# Computed maximum atomic spin moment and substitution energy of selected oxygen-doped crystals that contain nitrogen

The following table summarises the maximum atomic spin moment and substitution energy of 6 oxygen-doped crystals that contain nitrogen, each calculated with PBEsol as implemented in GPAW.

| crystal | crystal structure | defect | max. spin moment of an atom (μB) | substitution energy (eV) |
|---|---|---|---|---|
| Si2SnN4 | Cc | O-doped, cell of 28 atoms | 0.19 | −1.1 |
| Si5GeN8 | I-4 | O-doped, cell of 28 atoms | 0.23 | −0.3 |
| Si2GeN4 | P2_1/m | O-doped, cell of 28 atoms | 0.21 | 0.0 |
| Si3Ge3N8 | R3 | O-doped, cell of 28 atoms | 0.19 | 0.4 |
| AlB5N6 | R3 | O-doped, cell of 48 atoms | 0.14 | 1.3 |
| Sr2BBrN2 | R-3m | O-doped, cell of 24 atoms | 0.12 | 2.2 |

Looking down the table, one sees that the substitution energy mostly runs opposite to the maximum atomic spin moment: crystals with a larger maximum atomic spin moment usually have a lower substitution energy. A comparison of O-doped Si2GeN4 with O-doped Si2SnN4 runs against this tendency: O-doped Si2GeN4 has a larger maximum atomic spin moment (0.21 μB against 0.19 μB), and yet its substitution energy, 0.0 eV, is higher than the −1.1 eV of O-doped Si2SnN4.

The largest maximum atomic spin moment in the table belongs to O-doped Si5GeN8, with 0.23 μB, and the smallest maximum atomic spin moment to O-doped Sr2BBrN2, with 0.12 μB. Averaged over the 3 crystals that contain germanium, the maximum atomic spin moment is 0.21 μB. For the others, the mean is 0.15 μB.